## Crystals that contain germanium, with calculated minimum optical phonon frequency, maximum zone-centre phonon frequency without LO shift and elastic constant C33

The table below lists the minimum optical phonon frequency, maximum zone-centre phonon frequency without LO shift and elastic constant C33 of 8 crystals that contain germanium, all calculated with SevenNet-l3i5 in SevenNet.

| crystal | structure | min. optical phonon at Γ (cm⁻¹) | max. phonon at Γ, no LO shift (cm⁻¹) | C33 (GPa) |
|---|---|---|---|---|
| Co3RuSi3Ge | R3 | 128.03 | 398.82 | 297.9 |
| Ni4Si3Ge | R3 | 100.99 | 353.80 | 178.7 |
| Co2NiIrGe2 | P-4m2 | 85.12 | 288.96 | 311.2 |
| ZrZn2GeO6 | R3 | 65.84 | 697.46 | 229.7 |
| CeNi2SiGe | I4mm | 62.07 | 326.91 | 171.2 |
| Ge4SeS7 | R3m | 59.66 | 320.21 | 95.7 |
| Ge2TeS3 | R-3m | 46.10 | 305.86 | 88.4 |
| MgAu4Ge | P-6m2 | 17.73 | 237.24 | 116.0 |

There is a general tendency for the elastic constant C33 to increase along with the minimum optical phonon frequency, with some departures from it. One departure concerns Co3RuSi3Ge and Co2NiIrGe2. The minimum optical phonon frequency is 128.03 cm⁻¹ for Co3RuSi3Ge and 85.12 cm⁻¹ for Co2NiIrGe2, while the elastic constant C33 is 297.9 GPa and 311.2 GPa respectively, so the elastic constant C33 of Co3RuSi3Ge is lower despite the higher minimum optical phonon frequency. The highest elastic constant C33 in the table belongs to Co2NiIrGe2 (311.2 GPa), and the lowest to Ge2TeS3 (88.4 GPa).